Here we collect 12 point defects in crystals that contain oxygen and their distance to the site's neighbours, substitution energy and change in volume per atom. Every value was calculated with MACE-MPA-0, using MACE 0.3.16.

```
crystal    crystal structure                      defect  mean distance to neighbours (Å)  substitution energy (eV)  change in volume (%)
Sc6In2O                Fm-3m  Pb-doped, cell of 36 atoms                           3.2083                      0.20                   0.3
BaTiO3                  Amm2  Sr-doped, cell of 30 atoms                           2.8420                     −0.25                  −1.5
CaO                rock salt  As-doped, cell of 32 atoms                           2.6525                      7.33                   5.8
ZrO2                  P2_1/c   Y-doped, cell of 24 atoms                           2.3133                      1.28                   3.0
ScAlIn2O6                 R3  Cd-doped, cell of 40 atoms                           2.2654                      5.94                   4.1
La2O3                  P-3m1  Hf-doped, cell of 30 atoms                           2.2333                      0.82                  −2.8
Zn4SiSnO8              F-43m   P-doped, cell of 56 atoms                           2.2045                      4.85                   2.3
ZnSnO3                  C2/m  In-doped, cell of 30 atoms                           2.1991                      1.13                  −0.6
Al2O3                   R-3c  Zr-doped, cell of 40 atoms                           2.0987                      1.24                   3.2
LaLuO3                  P3m1  Hf-doped, cell of 30 atoms                           2.0367                      0.54                  −0.8
BaSrTi2O6               Pmm2   N-doped, cell of 30 atoms                           1.9952                      4.75                   0.0
In2Si2O7               Fd-3m  Zn-doped, cell of 44 atoms                           1.9541                      0.66                  −0.7
```

The largest change in volume per atom in the table belongs to As-doped CaO (5.8 %), the smallest change in volume per atom to Hf-doped La2O3 (−2.8 %). There is a rough trend that the substitution energy is higher where the change in volume per atom is larger. Pb-doped Sc6In2O and Hf-doped La2O3 go the other way. Although the change in volume per atom of Pb-doped Sc6In2O (0.3 %) is larger than that of Hf-doped La2O3 (−2.8 %), the substitution energy of Pb-doped Sc6In2O (0.20 eV) is lower than that of Hf-doped La2O3 (0.82 eV).

The defect energies refer to neutral defects, with atoms taken from or given to the pure elements.